**Point defects in crystals that contain silicon, calculated defect formation energy and maximum gap near the Fermi level**

For 9 point defects in crystals that contain silicon, the defect formation energy and maximum gap near the Fermi level were calculated with PBEsol, using SIESTA. The values are given in the table below.

```json
[
  {"crystal": "SiC", "crystal structure": "P6_3mc", "defect": "Si vacancy (site 3 of 3), cell of 47 atoms", "defect formation energy (eV)": 7.42, "max. gap near the Fermi level (eV)": 0.481},
  {"crystal": "GeSiC2", "crystal structure": "R3m", "defect": "C interstitial, cell of 29 atoms", "defect formation energy (eV)": 6.18, "max. gap near the Fermi level (eV)": 0.892},
  {"crystal": "ZnSiAs2", "crystal structure": "I2_12_12_1", "defect": "Zn vacancy, −1% biaxial strain in the (100) plane, cell of 31 atoms", "defect formation energy (eV)": 1.69, "max. gap near the Fermi level (eV)": 1.080},
  {"crystal": "La2Ti2SiO9", "crystal structure": "C2/m", "defect": "Ti vacancy (site 1 of 2), cell of 27 atoms", "defect formation energy (eV)": 15.16, "max. gap near the Fermi level (eV)": 2.604},
  {"crystal": "SnSiO4", "crystal structure": "Cmmm", "defect": "Si-on-Sn antisite, −1% biaxial strain in the (001) plane, cell of 24 atoms", "defect formation energy (eV)": -3.49, "max. gap near the Fermi level (eV)": 1.918},
  {"crystal": "ZrSiO4", "crystal structure": "I4_1/amd", "defect": "Si-on-Zr antisite, cell of 36 atoms", "defect formation energy (eV)": 6.88, "max. gap near the Fermi level (eV)": 3.046},
  {"crystal": "SiO2", "crystal structure": "P4_12_12", "defect": "Si vacancy, cell of 23 atoms", "defect formation energy (eV)": 7.06, "max. gap near the Fermi level (eV)": 4.513},
  {"crystal": "SiGe2SnO8", "crystal structure": "C2", "defect": "Ge interstitial, cell of 25 atoms", "defect formation energy (eV)": 0.36, "max. gap near the Fermi level (eV)": 1.918},
  {"crystal": "SiGeO4", "crystal structure": "P2_1", "defect": "Ge-on-Si antisite, cell of 24 atoms", "defect formation energy (eV)": 3.64, "max. gap near the Fermi level (eV)": 3.618}
]
```

Within this table, the defect formation energy gives no clear indication of the maximum gap near the Fermi level. The maximum gap near the Fermi level ranges from 0.481 eV for the Si vacancy in SiC to 4.513 eV for the Si vacancy in SiO2.

The energies listed apply to neutral defects, where atoms are exchanged with the pure elements.